This table lists maximum atomic spin moment and gap between filled and empty levels for 15 point defects in crystals that contain bromine, all calculated with HSE06@PBE in GPAW. The structures themselves were relaxed beforehand with PBE+D3(BJ).

| crystal | crystal structure | defect | max. spin moment of an atom (μB) | gap between filled and empty levels (eV) |
|---|---|---|---|---|
| Mg2BrCl3 | P3m1 | Cl vacancy (site 3 of 3), cell of 23 atoms | 0.033 | 1.001 |
| SbSBr | Pnma | Sb vacancy, cell of 23 atoms | 0.135 | 0.604 |
| BiSBr | Pnma | Sn-doped, cell of 24 atoms | 0.187 | 0.609 |
| SnPb2I4Br2 | P3m1 | Te-doped, cell of 36 atoms | 0.202 | 0.147 |
| PdBr2 | C2/c | 4.17% Te | 0.224 | 1.059 |
| BiSbBr6 | R3 | Si-doped, cell of 32 atoms | 0.252 | 0.980 |
| MoTe4Br | P-1 | Cl-doped, cell of 24 atoms | 0.267 | 0.688 |
| NbSeSBr2 | C2/m | As-doped, cell of 30 atoms | 0.305 | 0.980 |
| ZrHfBr8 | P2 | Br vacancy (site 4 of 4), cell of 29 atoms | 0.305 | 1.100 |
| BeBr2 | Ibam | Sb-doped, cell of 30 atoms | 0.313 | 1.753 |
| HgIBr | P-4m2 | 25% Te | 0.317 | 0.698 |
| MgBr2 | CdI2 type | Se-doped, −0.5% biaxial strain in the (0001) plane, cell of 27 atoms | 0.323 | 1.477 |
| CdHgI2Br2 | P-4m2 | Te-doped, cell of 24 atoms | 0.342 | 1.085 |
| Al2PBrCl2 | P2/m | Zr-doped, cell of 24 atoms | 0.504 | 1.086 |
| Te6Br2O11 | Cmcm | O interstitial, cell of 39 atoms | 0.806 | 2.453 |

In most cases, a crystal with a larger gap between filled and empty levels also has a larger maximum atomic spin moment. The Cl vacancy in Mg2BrCl3 and Cl-doped MoTe4Br don't follow the trend. The gap between filled and empty levels of the Cl vacancy in Mg2BrCl3 is 1.001 eV, that of Cl-doped MoTe4Br 0.688 eV, yet the Cl vacancy in Mg2BrCl3 has the smaller maximum atomic spin moment: 0.033 μB against 0.267 μB. Of the crystals listed, 3 contain iodine. Their gap between filled and empty levels averages 0.643 eV, against 1.149 eV for the remaining ones.